For 7 crystals of space group R-3, the net spin moment per atom and band gap were calculated with HSE06, using the unnamed plane-wave code. The results are given in the following table. The crystal structures had been relaxed beforehand with PBE.

| crystal | net moment per atom (μB) | band gap (eV) |
|---|---|---|
| IrMo3O8 | 0.417 | 0.00 |
| HfNiO3 | 0.400 | 4.97 |
| MnSnO3 | 0.000 | 2.14 |
| La2AlFeO6 | 0.500 | 3.72 |
| VMnB2O6 | 0.600 | 0.00 |
| VMnB2S6 | 0.600 | 0.00 |
| VMnB2Se6 | 0.601 | 0.00 |

Among these crystals, MnSnO3 had the smallest net spin moment per atom (0.000 μB) and VMnB2Se6 the largest (0.601 μB). Crystals with a larger band gap generally had a smaller net spin moment per atom. A comparison of HfNiO3 and MnSnO3 gave a contrary result: HfNiO3 had a larger band gap (4.97 eV, against 2.14 eV for MnSnO3), but its net spin moment per atom was larger (0.400 μB, against 0.000 μB). Averaged over the 3 crystals that contain vanadium, the net spin moment per atom was 0.600 μB, compared with 0.329 μB for the remaining crystals.